**Table of volume per atom and formation energy for crystals that contain indium**

This table collects our PBE results for the volume per atom and formation energy of 11 crystals that contain indium. We run all calculations in VASP 6.6.1.

| crystal | structure | volume per atom (Å³) | formation energy (eV/atom) |
|---|---|---|---|
| Sr2Ga6In4Ni | I4/mmm | 22.70 | −0.325 |
| Al2GaInSe6 | P-3m1 | 25.09 | −0.538 |
| Y3Al2InN6 | P3m1 | 15.41 | −1.034 |
| LaInPb | I4_1md | 32.59 | −0.348 |
| Zr2HfIn | Heusler | 22.22 | −0.047 |
| In3P2N | P3m1 | 22.84 | 0.021 |
| InCd | Cmmm | 25.34 | 0.028 |
| NaInCuS3 | Imm2 | 20.28 | −0.370 |
| AlIn3Ag4 | P-6m2 | 20.40 | 0.026 |
| Nd4InNi | F-43m | 28.59 | −0.299 |
| In3SbP2 | C222_1 | 29.49 | −0.164 |

LaInPb has the largest volume per atom in the table, 32.59 Å³, and Y3Al2InN6 has the smallest volume per atom, 15.41 Å³. No clear tendency connects volume per atom and formation energy in the table. Averaged over the 3 crystals that contain aluminium, the volume per atom is 20.30 Å³, against 25.51 Å³ for the remaining crystals. A close match in volume per atom (25.09 Å³ for Al2GaInSe6, 25.34 Å³ for InCd) does not carry over to the formation energy, which is −0.538 eV/atom for Al2GaInSe6 and 0.028 eV/atom for InCd. Because PBE usually gives slightly larger volumes than measured, its densities are slightly too low.